# Crystals that contain nickel, calculated shear modulus and elastic constant C11

Given below: shear modulus and elastic constant C11 of 14 crystals that contain nickel. All values were calculated with MACE-MPA-0, using MACE 0.3.16.

<table>
<tr><th>crystal</th><th>structure</th><th>shear modulus (GPa)</th><th>C11 (GPa)</th></tr>
<tr><td>Ni3AuSn2</td><td>P-3m1</td><td>31.4</td><td>203</td></tr>
<tr><td>HfGaNi2As</td><td>I4mm</td><td>39.6</td><td>173</td></tr>
<tr><td>NiPtSi</td><td>P-62m</td><td>41.2</td><td>267</td></tr>
<tr><td>NiSnBi2O6</td><td>R3</td><td>48.0</td><td>199</td></tr>
<tr><td>TaNi3CuW</td><td>R3m</td><td>106.4</td><td>414</td></tr>
<tr><td>CoNiSi2Sb2</td><td>R3m</td><td>25.4</td><td>151</td></tr>
<tr><td>CoNiS2</td><td>P-3m1</td><td>16.2</td><td>162</td></tr>
<tr><td>CoNi3Pd4</td><td>R3m</td><td>71.6</td><td>287</td></tr>
<tr><td>Al3Ni2Cu</td><td>P4mm</td><td>35.0</td><td>147</td></tr>
<tr><td>Al5Ni4Cu</td><td>P-6m2</td><td>63.2</td><td>177</td></tr>
<tr><td>CoNi2Pd</td><td>R3m</td><td>91.5</td><td>341</td></tr>
<tr><td>Al3NiCu</td><td>P3m1</td><td>77.5</td><td>225</td></tr>
<tr><td>MgTiNi2Bi2</td><td>R3m</td><td>38.3</td><td>129</td></tr>
<tr><td>ZnNi2Ge</td><td>Heusler</td><td>19.0</td><td>147</td></tr>
</table>

The highest shear modulus belongs to TaNi3CuW, at 106.4 GPa. The lowest belongs to CoNiS2, at 16.2 GPa. Crystals with a higher elastic constant C11 mostly have a higher shear modulus as well. This does not hold for CoNiS2 and MgTiNi2Bi2. The elastic constant C11 of CoNiS2, 162 GPa, exceeds the 129 GPa of MgTiNi2Bi2, but the shear modulus of CoNiS2 is lower: 16.2 GPa against 38.3 GPa. Average shear modulus of the 4 crystals that contain copper: 70.5 GPa. Of the others: 42.2 GPa.